**Calcium-doped crystals that contain sulfur: distance to the site's neighbours, change in volume per atom and gap between filled and empty levels**

The table lists 9 calcium-doped crystals that contain sulfur with their distance to the site's neighbours, change in volume per atom and gap between filled and empty levels. We calculate all values with r2SCAN in the unnamed plane-wave code.

| crystal | crystal structure | defect | mean distance to neighbours (Å) | change in volume (%) | gap between filled and empty levels (eV) |
|---|---|---|---|---|---|
| SnS | Pnma | Ca-doped, cell of 32 atoms | 2.797 | -1.03 | 1.2 |
| ScTlS2 | P6_3/mmc | Ca-doped, cell of 32 atoms | 2.972 | -0.61 | 0.0 |
| PbS | rock salt | Ca-doped, cell of 54 atoms | 2.892 | -0.39 | 0.8 |
| CdS | rock salt | Ca-doped, cell of 32 atoms | 2.797 | 0.87 | 0.7 |
| Na2PS3 | C2/m | Ca-doped, cell of 36 atoms | 2.849 | 0.96 | 0.0 |
| Mg2AlAgS4 | I-42m | Ca-doped, cell of 64 atoms | 2.667 | 1.03 | 2.9 |
| CuInS2 | I-42d | Ca-doped, cell of 32 atoms | 2.657 | 1.20 | 0.0 |
| Cu2ZnSnS4 | I-42m | Ca-doped, cell of 32 atoms | 2.630 | 1.47 | 0.0 |
| ZnS | wurtzite | Ca-doped, cell of 36 atoms | 2.628 | 2.72 | 2.7 |

The distance to the site's neighbours and the change in volume per atom tend to move in opposite directions. A larger distance to the site's neighbours usually goes with a smaller change in volume per atom. An exception is Ca-doped PbS against Ca-doped SnS. Its distance to the site's neighbours is larger (2.892 Å against 2.797 Å), yet its change in volume per atom is larger (-0.39 % against -1.03 %). The distance to the site's neighbours ranges from 2.628 Å for Ca-doped ZnS to 2.972 Å for Ca-doped ScTlS2.